For 9 crystals that contain sodium, the effective electron mass, band gap, bulk modulus and Young's modulus given below were calculated with PBE using CP2K 2026.2.

| crystal | electron mass (mₑ) | band gap (eV) | bulk modulus (GPa) | Young's modulus (GPa) |
|---|---|---|---|---|
| CsNaCl2 (R-3m) | 0.41 | 4.5 | 16 | 19.83 |
| Na3LiH4 (Pm-3m) | 0.59 | 3.6 | 25 | 52.61 |
| CsNaPb2F6 (R3) | 0.72 | 3.7 | 32 | 28.66 |
| NaSbS2 (R-3m) | 0.23 | 0.9 | 43 | 67.41 |
| NaYS2 (R-3m) | 0.58 | 2.4 | 46 | 75.39 |
| NaLi2F3 (Immm) | 0.69 | 7.2 | 55 | 86.19 |
| NaInF4 (R-3m) | 0.56 | 3.9 | 58 | 60.70 |
| Na2TaNbO6 (P4/m) | 0.43 | 1.9 | 141 | 264.37 |
| NaLaTi2O6 (P4/mmm) | 0.61 | 1.9 | 181 | 243.71 |

The Young's modulus and the bulk modulus tend to rise together in this table. One departure from the trend concerns NaYS2 and NaInF4. The Young's modulus is 75.39 GPa for NaYS2 and 60.70 GPa for NaInF4, while the bulk modulus is 46 GPa and 58 GPa respectively, so the bulk modulus of NaYS2 is lower. Of all entries, the highest Young's modulus belongs to Na2TaNbO6 (264.37 GPa) and the lowest Young's modulus to CsNaCl2 (19.83 GPa).

These calculations do not show whether every crystal listed can actually be made. Some are known only on paper.